### Data set: crystals that contain oxygen and their net spin moments per atom

This exercise uses calculated data for 10 crystals that contain oxygen. The table gives net spin moments per atom, obtained with r2SCAN+rVV10 in VASP. The crystal structures were relaxed beforehand with LDA. The mean atomic mass is not a calculated result. It follows directly from the chemical formula.

```
crystal	net moment per atom (μB)	mean atomic mass (u)
Hf2TiTaO8 (Pmm2)	0.08	59
SrCaVO4 (I4mm)	0.14	35
BaCaVO4 (I4mm)	0.14	42
CaVPbO4 (I4mm)	0.14	52
TiNbO4 (P-4m2)	0.17	34
NbVO4 (Pmn2_1)	0.27	35
Ca2TiMnO6 (P4/mmm)	0.30	28
TaNbV2O8 (Pm)	0.31	42
TaVO4 (Pmn2_1)	0.33	49
GdScO3 (P3m1)	1.40	50
```

Sorting by the mean atomic mass does not put the net spin moment per atom in any clear order. The two quantities appear unrelated here. The net spin moment per atom ranges from 0.08 μB for Hf2TiTaO8 to 1.40 μB for GdScO3. So GdScO3 has the largest value, and Hf2TiTaO8 has the smallest.